The table below gives maximum gap near the Fermi level, change in volume per atom and maximum atomic spin moment for 11 point defects in crystals that contain boron, all calculated with PBE using VASP 6.6.1.

```
crystal    crystal structure                      defect  max. gap near the Fermi level (eV)  change in volume (%)  max. spin moment of an atom (μB)
VInB2O6                  R-3  Sn-doped, cell of 40 atoms                               2.465                   2.4                              2.11
CaPtB2O6                 R-3                    12.5% Si                               1.659                   1.8                              0.58
SiPbB2O6                 R-3  In-doped, cell of 40 atoms                               2.445                  −1.3                              0.44
GePbB2O6                 R-3  Bi-doped, cell of 40 atoms                               3.227                   0.5                              0.40
AlBO3                   R-3c                     4.17% P                               2.039                   5.3                              0.36
NaMgBO3                 C2/c                    16.7% Ge                               2.042                   5.2                              0.31
Sr2MgB2O6               C2/m                      25% Ge                               2.212                   6.0                              0.28
B4P3N                  P-43m   O-doped, cell of 32 atoms                               0.439                  −2.1                              0.27
AlBN2                  P-4m2  Pb-doped, cell of 32 atoms                               2.141                   4.9                              0.14
ZrCdB2O6                 R-3  Zn-doped, cell of 40 atoms                               3.536                   1.6                              0.12
MgTiB2O6                 R-3  Al-doped, cell of 40 atoms                               2.737                  −1.1                              0.07
```

Knowing the maximum atomic spin moment of a crystal here tells you little about its maximum gap near the Fermi level. Of all entries, Zn-doped ZrCdB2O6 has the largest maximum gap near the Fermi level, at 3.536 eV, and O-doped B4P3N has the smallest, at 0.439 eV.